We start with 11 films that contain rhenium. Their mean nearest-neighbour distance and surface energy were calculated with PET-OMat-S in UPET, and the table shows the results.

| crystal | crystal structure | film | mean nearest-neighbour distance (Å) | surface energy (J/m²) |
|---|---|---|---|---|
| ReTe2(001) | Pa-3 | 6.5 Å | 2.724 | 0.1 |
| TaRe(100) | Cmmm | 11.0 Å | 2.666 | 3.3 |
| ReMo(10-10) | R-3m | 5.6 Å | 2.656 | 2.8 |
| TiRe2Mo(110) | Heusler | 11.0 Å | 2.645 | 2.9 |
| RuRe(10-10) | R-3m | 5.5 Å | 2.603 | 2.9 |
| Ni4ReMo(100) | C2/m | 11.5 Å | 2.520 | 2.4 |
| Fe3Re(0001) | P6_3/mmc | 8.1 Å | 2.458 | 2.7 |
| AlGaNi4Re2(100) | C2/m | 7.1 Å | 2.452 | 2.2 |
| CoReP(010) | Pnma | 7.6 Å | 2.259 | 2.2 |
| UReB4(010) | Cmmm | 13.9 Å | 1.992 | 2.5 |
| ReB2(10-10) | P6_3/mmc | 10.1 Å | 1.924 | 3.1 |

At one end of the range is TaRe(100), whose surface energy is highest in the table at 3.3 J/m², and at the other end is ReTe2(001), whose surface energy is lowest, at 0.1 J/m². There is no obvious tendency connecting mean nearest-neighbour distance and surface energy in this table, so one cannot be used to guess the other.